**Crystals of space group Amm2: computed maximum zone-centre phonon frequency without LO shift and mean nearest-neighbour distance**

Collected here are the maximum zone-centre phonon frequency without LO shift and mean nearest-neighbour distance of 12 crystals of space group Amm2, as obtained from PBEsol calculations in Quantum ESPRESSO.

| crystal | max. phonon at Γ, no LO shift (cm⁻¹) | mean nearest-neighbour distance (Å) |
|---|---|---|
| ZrSi3C4 | 826 | 1.921 |
| SrTi2SnO6 | 723 | 1.975 |
| Ba2HfTiO6 | 712 | 2.118 |
| CaCdS2O8 | 1122 | 1.624 |
| WMoO6 | 974 | 1.794 |
| PbZrO3 | 555 | 2.093 |
| ZnHg3Te4 | 165 | 2.734 |
| BaTiO3 | 521 | 2.068 |
| ZnHg3Se4 | 191 | 2.554 |
| Al4P3N | 555 | 2.143 |
| ZnSiO3 | 980 | 1.704 |
| ZrHf3O8 | 675 | 2.068 |

At one end of the range lies CaCdS2O8, with a maximum zone-centre phonon frequency without LO shift of 1122 cm⁻¹. At the other lies ZnHg3Te4, with 165 cm⁻¹. Where the mean nearest-neighbour distance is larger, the maximum zone-centre phonon frequency without LO shift is mostly lower. Against this trend, Ba2HfTiO6 has a larger mean nearest-neighbour distance than BaTiO3 (2.118 Å and 2.068 Å), but a maximum zone-centre phonon frequency without LO shift that is higher, 712 cm⁻¹ as opposed to 521 cm⁻¹. Taken on their own, the 8 crystals that contain oxygen give a mean maximum zone-centre phonon frequency without LO shift of 783 cm⁻¹, against 434 cm⁻¹ for the rest.